Crystals of space group F-43m and their calculated density, formation energy and mean nearest-neighbour distance

Calculated values of the density, formation energy and mean nearest-neighbour distance are reported for 6 crystals of space group F-43m. All calculations were performed with VASP 6.6.1 at the RPBE level.

```
crystal	density (g/cm³)	formation energy (eV/atom)	mean nearest-neighbour distance (Å)
CoW2Si	13.33	0.13	2.6401
CoRe2Si	14.05	0.07	2.6029
AlCu2Ru	7.97	-0.15	2.5844
Ti2CoSi	5.43	-0.34	2.6275
AlNiCu2	7.08	-0.26	2.5306
AlCu2Mo	7.30	0.17	2.6430
```

Among the crystals listed, AlCu2Mo exhibits the largest mean nearest-neighbour distance, at 2.6430 Å, while AlNiCu2 exhibits the smallest, at 2.5306 Å. A broad positive correlation between formation energy and mean nearest-neighbour distance is observed, with a higher formation energy mostly going together with a larger mean nearest-neighbour distance. This tendency is not followed by AlCu2Ru and Ti2CoSi. Although the formation energy of AlCu2Ru is higher (-0.15 eV/atom against -0.34 eV/atom), its mean nearest-neighbour distance of 2.5844 Å is smaller than the 2.6275 Å of Ti2CoSi.

The volumes calculated with RPBE are expected to be somewhat larger than in experiment, which makes the densities slightly too low.